## Crystals of space group Pmm2: minimum optical phonon frequency and transverse speed of sound from calculations

What you see in the table are the minimum optical phonon frequency and transverse speed of sound of 13 crystals of space group Pmm2, calculated with PET-MAD-S 1.6 using UPET.

| crystal | min. optical phonon at Γ (cm⁻¹) | transverse speed of sound (km/s) |
|---|---|---|
| GaIn5BiP5 | 26.0 | 2.21 |
| AlGaIn2Bi2As2 | 36.2 | 1.98 |
| TlCdAg2 | 45.3 | 1.18 |
| TaNb3As2P2 | 72.4 | 3.40 |
| Al2CuAg | 82.7 | 2.58 |
| VPtIrRe | 93.0 | 2.70 |
| Al4AsP3 | 103.8 | 4.10 |
| AlBSbAs | 114.2 | 3.22 |
| Nb4CN3 | 121.3 | 4.77 |
| TaMoN2 | 134.3 | 3.39 |
| TiMoN2 | 245.0 | 5.13 |
| TiNbN2 | 254.5 | 5.60 |
| NbVN2 | 258.6 | 5.54 |

The minimum optical phonon frequency and the transverse speed of sound mostly go up together here. Where the minimum optical phonon frequency is higher, the transverse speed of sound is usually higher too. One pair that breaks the pattern is TlCdAg2 and GaIn5BiP5. The minimum optical phonon frequency of TlCdAg2 is 45.3 cm⁻¹ and that of GaIn5BiP5 is 26.0 cm⁻¹, yet the transverse speed of sound of TlCdAg2, 1.18 km/s, is lower than the 2.21 km/s of GaIn5BiP5.